# Calculated mean nearest-neighbour distance and formation energy for crystals that contain indium

The mean nearest-neighbour distance and formation energy of 10 crystals that contain indium, calculated at the PBEsol level with GPAW, are listed in the table.

\begin{tabular}{lrr}
\hline
crystal & mean nearest-neighbour distance (Å) & formation energy (eV/atom) \\
\hline
VInO4 (P2/c) & 1.839 & -2.01 \\
AlInCu2S4 (I-4) & 2.305 & -0.68 \\
ScInSeS2 (P2/m) & 2.559 & -1.01 \\
SrLiIn3P4 (P-43m) & 2.561 & -0.40 \\
Ga5In2Sb5As2 (Cm) & 2.587 & -0.14 \\
In8As7P (I-42m) & 2.607 & -0.21 \\
In2Ag2Au3Bi3 (C2/m) & 2.823 & 0.01 \\
In4Cu (C2/m) & 2.855 & 0.07 \\
LiIn (Fd-3m) & 2.929 & -0.31 \\
InAgSn (Imm2) & 3.020 & 0.04 \\
\hline
\end{tabular}

The formation energies range from −2.01 eV/atom for VInO4 to 0.07 eV/atom for In4Cu. In most cases, the formation energy is higher where the mean nearest-neighbour distance is larger.

An exception is provided by LiIn and Ga5In2Sb5As2: LiIn has the larger mean nearest-neighbour distance (2.929 Å against 2.587 Å), yet its formation energy is lower (−0.31 eV/atom against −0.14 eV/atom). Although the mean nearest-neighbour distances of ScInSeS2 and Ga5In2Sb5As2 are almost equal, at 2.559 Å and 2.587 Å, their formation energies differ markedly, at −1.01 eV/atom and −0.14 eV/atom.